Crystals of two elements: calculated minimum optical phonon frequency and formation energy

Below we give the minimum optical phonon frequency and formation energy for 9 crystals of two elements, as calculated with optB88-vdW in VASP.

```
crystal               min. optical phonon at Γ (cm⁻¹)  formation energy (eV/atom)
HfSe2 (CdI2 type)                                  90                     −1.3819
HfIr2 (cubic Laves)                               −95                     −0.6691
Al3Co2 (P-3m1)                                    193                     −0.4972
TiNi3 (Cu3Au type)                                189                     −0.4924
Al2Co (antifluorite)                              267                     −0.3775
NbZn2 (cubic Laves)                                84                     −0.1376
NiW (Pmma)                                         53                      0.0166
FeCu3 (Cu3Au type)                                149                      0.2261
MoPb2 (P6_222)                                     43                      0.7129
```

The highest minimum optical phonon frequency belongs to Al2Co (267 cm⁻¹) and the lowest minimum optical phonon frequency to HfIr2 (−95 cm⁻¹). Across the table, the minimum optical phonon frequency gives no clear indication of the formation energy.

In this table, a negative frequency denotes an imaginary mode, and an imaginary mode shows that the structure is not stable in this form.